Maximum zone-centre phonon frequency without LO shift, elastic constant C33, elastic constant C11 and volume per atom across crystals of space group P-6m2 that contain oxygen

The maximum zone-centre phonon frequency without LO shift, elastic constant C33, elastic constant C11 and volume per atom in this table came from CHGNet 0.3.0 calculations run in the chgnet package, one for each of the 6 crystals of space group P-6m2 that contain oxygen.

```
crystal    max. phonon at Γ, no LO shift (cm⁻¹)  C33 (GPa)  C11 (GPa)  volume per atom (Å³)
V3GeS4O                                  930.07        255      92.68                  17.5
Sc2NiSnO6                                658.12        199     206.41                  12.4
MnIn2FeO6                                521.15        196     201.22                  12.3
Ti3GeS4O                                 915.04        205     107.67                  17.5
BaSrMn2O6                                609.57        141     110.99                  13.7
Ni3GeS4O                                 910.80        316     158.95                  15.4
```

Looking down the elastic constant C11 column, Sc2NiSnO6 came out on top with 206.41 GPa, while V3GeS4O was at the other end with 92.68 GPa. On the whole, elastic constant C11 and volume per atom pulled in opposite directions here. Where the elastic constant C11 was higher, the volume per atom was mostly smaller. Take Sc2NiSnO6 and MnIn2FeO6. Sc2NiSnO6 had a higher elastic constant C11 (206.41 GPa vs. 201.22 GPa) but a larger volume per atom (12.4 Å³ vs. 12.3 Å³), which went against the trend.